# Calculated distance to the site's neighbours, maximum gap near the Fermi level and substitution energy of point defects in crystals that contain zinc

For each of 8 point defects in crystals that contain zinc the table gives distance to the site's neighbours, maximum gap near the Fermi level and substitution energy from r2SCAN calculations run in VASP.

| crystal | crystal structure | defect | mean distance to neighbours (Å) | max. gap near the Fermi level (eV) | substitution energy (eV) |
|---|---|---|---|---|---|
| Cu2ZnSnS4 | I-42m | Ga-doped, cell of 32 atoms | 2.3037 | 0.534 | −0.85 |
| Zn3P2 | Ia-3 | S-doped, cell of 40 atoms | 2.5661 | 0.738 | −0.19 |
| SrZn2P2 | P-3m1 | Al-doped, cell of 30 atoms | 2.4102 | 0.971 | 0.34 |
| CdZnS2 | P-4m2 | Ag-doped, cell of 32 atoms | 2.4989 | 1.747 | 2.16 |
| ZnTe | zinc blende | As-doped, cell of 32 atoms | 2.4076 | 1.792 | 1.22 |
| Mg2Zn4Se3S3 | P3m1 | Al-doped, cell of 36 atoms | 2.3460 | 1.998 | 1.17 |
| Zn6SeS5 | P3m1 | Br-doped, cell of 48 atoms | 2.6600 | 2.040 | 2.30 |
| ZnN2O6 | Pa-3 | As-doped, cell of 36 atoms | 1.6408 | 3.294 | −1.97 |

A higher substitution energy generally goes with a larger distance to the site's neighbours here, though not in every case. An exception: As-doped ZnTe has a higher substitution energy than S-doped Zn3P2 (1.22 eV against −0.19 eV), yet its distance to the site's neighbours is smaller (2.4076 Å against 2.5661 Å). The distance to the site's neighbours ranges from 1.6408 Å for As-doped ZnN2O6 to 2.6600 Å for Br-doped Zn6SeS5. Reference for defect energies: neutral defects, atoms exchanged with the pure elements.